# Computed electron affinity, ionisation energy and minimum direct gap across films that contain fluorine

We calculate electron affinity, ionisation energy and minimum direct gap for 9 films that contain fluorine with HSE06@PBE, using GPAW 26.7.0, and list them below. All structures were relaxed with PBEsol before these calculations.

```
crystal         crystal structure    film  electron affinity (eV)  ionisation energy (eV)  minimum direct gap (eV)
LuF3(10-10)                 P-3m1  13.2 Å                     1.5                   11.45                    9.908
CsNbF6(11-20)                 R-3  12.0 Å                     3.1                   11.22                    8.108
K2GeF6(10-10)               P-3m1   4.9 Å                     0.9                    8.95                    8.089
BaCa2F6(10-10)              P-3m1  10.5 Å                     1.0                    8.68                    7.818
KNaF2(11-20)                 R-3m   8.7 Å                     0.9                    7.63                    6.757
PbClF(100)                 P4/nmm   4.1 Å                     3.0                    7.80                    4.951
BaIF(100)                  P4/nmm   9.2 Å                     1.3                    5.84                    4.587
AgHF2(11-20)                 R-3m   3.7 Å                     3.5                    8.00                    4.520
SrZnNF(100)                P4/nmm   7.3 Å                     3.3                    5.42                    2.103
```

Sorting by ionisation energy roughly sorts by minimum direct gap too: the higher the ionisation energy, the larger the minimum direct gap, on the whole. Exceptions exist, among them AgHF2(11-20) and KNaF2(11-20). The ionisation energy of AgHF2(11-20) is higher (8.00 eV versus 7.63 eV), while its minimum direct gap is smaller (4.520 eV versus 6.757 eV).